**A comparison of distance to the site's neighbours and change in volume per atom in point defects in crystals that contain ruthenium**

Calculations with r2SCAN in VASP 6.6.1 provided the distance to the site's neighbours and change in volume per atom of 7 point defects in crystals that contain ruthenium, which are presented in the following table.

```
crystal	crystal structure	defect	mean distance to neighbours (Å)	change in volume (%)
RuS2	Pa-3	Se-doped, cell of 24 atoms	2.3794	1.24
RuP2	Pnnm	6.25% Ge	2.4348	1.11
LaRuSi	P4/nmm	Sb-doped, cell of 24 atoms	2.6672	1.92
IrRu3	P3m1	11.1% Pt	2.7141	0.19
Ti5NbRu6	I4/mmm	20% Hf	2.7344	2.57
Al4CuRu	P4/mmm	12.5% Zn	2.7623	-0.32
RuTe2	Pa-3	12.5% In	2.8941	4.16
```

Of all entries, RuTe2 with 12.5% In has the largest change in volume per atom and Al4CuRu with 12.5% Zn the smallest change in volume per atom, at 4.16 % and -0.32 % respectively. No consistent tendency in the distance to the site's neighbours can be read from the change in volume per atom for this set of crystals.